I have now computed formation energy, density and volume per atom for 11 crystals that contain gallium with optB88-vdW, running VASP, and the results are collected in the following table.

| crystal | structure | formation energy (eV/atom) | density (g/cm³) | volume per atom (Å³) |
|---|---|---|---|---|
| AlGaCuAgTe4 | I-4 | -0.2889 | 5.446 | 29.67 |
| Al3Ga3SbP5 | P3m1 | -0.4545 | 3.530 | 22.21 |
| ScGaAs2 | R-3m | -0.5540 | 5.354 | 20.51 |
| ScGaP2 | R-3m | -0.6418 | 4.012 | 18.28 |
| Ga2Pt | antifluorite | -0.5549 | 10.213 | 18.13 |
| ZnGa2Pt | P-3m1 | -0.3315 | 9.166 | 18.11 |
| KGa9Co2 | P6/mmm | -0.2484 | 6.116 | 17.75 |
| Ga3Rh | Cu3Au type | -0.0900 | 8.363 | 15.49 |
| GaIr | R-3m | -0.2380 | 14.704 | 14.79 |
| GaIr | CsCl type | -0.3501 | 15.196 | 14.31 |
| Sr2GaSbO6 | P4/mmm | -2.4702 | 6.049 | 12.70 |

Broadly, a crystal with a higher density has a smaller volume per atom in these results. The trend does not hold for Ga2Pt and Sr2GaSbO6. Although the density of Ga2Pt is higher (10.213 g/cm³ compared with 6.049 g/cm³), its volume per atom of 18.13 Å³ is larger than the 12.70 Å³ of Sr2GaSbO6. Ga2Pt is denser than Sr2GaSbO6 even though it has the larger volume per atom. The reason is that its atoms are heavier on average: 111.5 u against 46.3 u. Since density is the mean atomic mass divided by the volume per atom, this accounts for the difference. AlGaCuAgTe4 and ScGaP2 break the tendency as well. In my results AlGaCuAgTe4 has the higher density, 5.446 g/cm³ against 4.012 g/cm³ for ScGaP2, while its volume per atom of 29.67 Å³ is larger than the 18.28 Å³ I obtained for ScGaP2. Density is the mean atomic mass divided by the volume per atom. For AlGaCuAgTe4 the volume per atom is larger than for ScGaP2, but the mean atomic mass is 97.3 u against 44.2 u, and this is why AlGaCuAgTe4 ends up the denser of the two.